The table lists elastic constant C13 and Debye temperature for 9 crystals of space group I4/mcm, all computed with r2SCAN in the unnamed code.

```
crystal  C13 (GPa)  elastic Debye temperature (K)
In2Pt        67.57                            219
Ta2Co       149.72                            312
RuSn2        85.56                            329
Ta2Ni       140.05                            343
Th2InH4      49.40                            349
Th2GaH4      56.18                            370
Th2AlH4      51.96                            388
CoGe2        81.99                            423
SrTiO3      121.59                            647
```

The elastic constant C13 ranges from 49.40 GPa for Th2InH4 to 149.72 GPa for Ta2Co. I see no consistent link between the Debye temperature and the elastic constant C13 in these data.